This memo covers 6 films with (0001) faces. For each, net spin moment per atom and ionisation energy were calculated with PBEsol, using VASP.

| crystal | crystal structure | film | net moment per atom (μB) | ionisation energy (eV) |
|---|---|---|---|---|
| TiNiO3(0001) | R-3 | 9.0 Å | 0.40 | 6.99 |
| Gd2O3(0001) | P-3m1 | 17.5 Å | 2.80 | 5.85 |
| Gd2SeO2(0001) | – | 12 Å, Se at the surface | 2.80 | 6.26 |
| GdCl3(0001) | P6_3/m | 8.1 Å | 1.75 | 8.08 |
| Gd2SO2(0001) | – | 12 Å, S at the surface | 2.80 | 7.26 |
| Li2MnO2(0001) | P-3m1 | 5.2 Å | 1.00 | 1.70 |

There is no clear trend between the ionisation energy and the net spin moment per atom here.